Calculations with PBE in VASP 6.6.1 supply the band gaps of the 8 crystals that contain phosphorus shown below. The crystal structures had previously been relaxed with PBEsol, and these calculations were made on the relaxed structures. The values of mean atomic mass are taken from the formula of each crystal and were not calculated.

| crystal | structure | band gap (eV) | mean atomic mass (u) |
|---|---|---|---|
| BaPtP | P2_13 | 0.000 | 121 |
| Cd2P3I | C2/c | 1.127 | 74 |
| Al2GaIn3As4P2 | P1 | 0.733 | 69 |
| NbPSe | Immm | 0.000 | 68 |
| AlGaInAs2P | Cc | 0.978 | 65 |
| GeSnP2 | I-42d | 0.000 | 63 |
| InPN2 | P3m1 | 0.000 | 43 |
| B4PN3 | Cm | 1.244 | 15 |

For the crystals listed, knowledge of the band gap gives little indication of the mean atomic mass.